### Distance to the site's neighbours, maximum gap near the Fermi level and substitution energy for a set of point defects in crystals that contain zinc

For 9 point defects in crystals that contain zinc, the table gives the distance to the site's neighbours, maximum gap near the Fermi level and substitution energy as obtained from r2SCAN calculations carried out with VASP.

| crystal | crystal structure | defect | mean distance to neighbours (Å) | max. gap near the Fermi level (eV) | substitution energy (eV) |
|---|---|---|---|---|---|
| ZnCdSe2 | P3m1 | Te-doped, cell of 32 atoms | 2.706 | 0.97 | 0.8 |
| Mg2Zn2Se3S | P3m1 | N-doped, cell of 32 atoms | 2.021 | 2.47 | 3.6 |
| ZnAg2SnS4 | I-4 | Pb-doped, cell of 32 atoms | 2.532 | 0.57 | 1.0 |
| ZnS | P6_3mc | Rh-doped, cell of 36 atoms | 2.380 | 0.83 | 2.6 |
| CdZnS2 | P3m1 | Te-doped, cell of 36 atoms | 2.660 | 1.85 | 0.7 |
| ZnSnP2 | I-42d | Sb-doped, cell of 32 atoms | 2.609 | 0.59 | 1.4 |
| Mg2ZnO3 | I4/mmm | H-doped, cell of 30 atoms | 2.150 | 3.85 | 6.5 |
| Mg5ZnO6 | C2/m | P-doped, cell of 24 atoms | 2.329 | 2.41 | 8.5 |
| Zn4GeSnO8 | F-43m | Cd-doped, cell of 28 atoms | 2.253 | 1.43 | 1.1 |

If the crystals are compared in pairs, the one with the larger distance to the site's neighbours mostly has the lower substitution energy. The trend does not hold for Rh-doped ZnS and Cd-doped Zn4GeSnO8. With 2.380 Å, Rh-doped ZnS has the larger distance to the site's neighbours (against 2.253 Å for Cd-doped Zn4GeSnO8), but its substitution energy is higher: 2.6 eV against 1.1 eV. Another case of this kind is P-doped Mg5ZnO6 compared with N-doped Mg2Zn2Se3S. Although the distance to the site's neighbours of P-doped Mg5ZnO6 (2.329 Å) is larger than that of N-doped Mg2Zn2Se3S (2.021 Å), the substitution energy of P-doped Mg5ZnO6 (8.5 eV) is higher than that of N-doped Mg2Zn2Se3S (3.6 eV).

The defects considered here are neutral, and their energies refer to atoms exchanged with the pure elements.